The following table collects the Debye temperature and longitudinal speed of sound for 7 crystals of space group Fd-3m. Every entry comes from a calculation with PBE in the unnamed plane-wave code.

```
crystal  elastic Debye temperature (K)  longitudinal speed of sound (km/s)
ScInN2                          569.16                               7.009
AgNbO3                          404.14                               5.711
VAgO3                           345.17                               5.759
In3O4                           319.00                               5.072
SnS2                            278.19                               4.141
SnSe2                           202.90                               3.205
LiReO4                          200.41                               3.107
```

If we sort by longitudinal speed of sound, ScInN2 comes out on top with 7.009 km/s and LiReO4 ends up last with 3.107 km/s. In most rows, the Debye temperature is higher when the longitudinal speed of sound is higher. This is a tendency rather than a strict rule. An exception appears with VAgO3 and AgNbO3. Although VAgO3 has the higher longitudinal speed of sound (5.759 km/s against 5.711 km/s), its Debye temperature of 345.17 K is lower than the 404.14 K of AgNbO3.